For 14 crystals that contain molybdenum I ran PBE calculations in VASP 6.6.1. The table shows the resulting mean nearest-neighbour distance and formation energy.

```
crystal      structure  mean nearest-neighbour distance (Å)  formation energy (eV/atom)
MoTeSO9           Amm2                               1.7074                       -0.95
WMoO6             Pmm2                               1.8244                       -2.05
MgCdMo2O8           P2                               1.8853                       -2.02
WMoB4            P-6m2                               1.9412                       -0.39
Na2ZrMoO6           R3                               2.0340                       -2.41
WMo3N2            Imm2                               2.1206                       -0.25
WMo2N3              Cm                               2.1722                       -0.35
HfW3Mo2N6         C2/m                               2.1864                       -0.49
Ti4Mo2BN         P-3m1                               2.3226                       -0.43
CoMoSi4           Cmme                               2.4401                       -0.23
CoMo            P4/mmm                               2.5376                        0.13
AlFe3Mo3Ge          Pm                               2.5897                        0.01
Zr2Mo2Si3Ge         Pm                               2.5971                       -0.31
W3Mo2             C2/m                               2.7490                        0.00
```

The mean nearest-neighbour distance and the formation energy follow each other fairly well: a larger mean nearest-neighbour distance mostly means a higher formation energy, with some exceptions. I'd point to Na2ZrMoO6 and MoTeSO9 as one exception. The mean nearest-neighbour distance is 2.0340 Å for Na2ZrMoO6 and 1.7074 Å for MoTeSO9, while the formation energy is -2.41 eV/atom for Na2ZrMoO6 and -0.95 eV/atom for MoTeSO9, so the formation energy of Na2ZrMoO6 is lower despite its larger mean nearest-neighbour distance. Another exception is Ti4Mo2BN: its mean nearest-neighbour distance is larger than that of WMo3N2 (2.3226 Å against 2.1206 Å), yet its formation energy is lower (-0.43 eV/atom against -0.25 eV/atom). I get the largest mean nearest-neighbour distance for W3Mo2, 2.7490 Å, and the smallest mean nearest-neighbour distance for MoTeSO9, 1.7074 Å.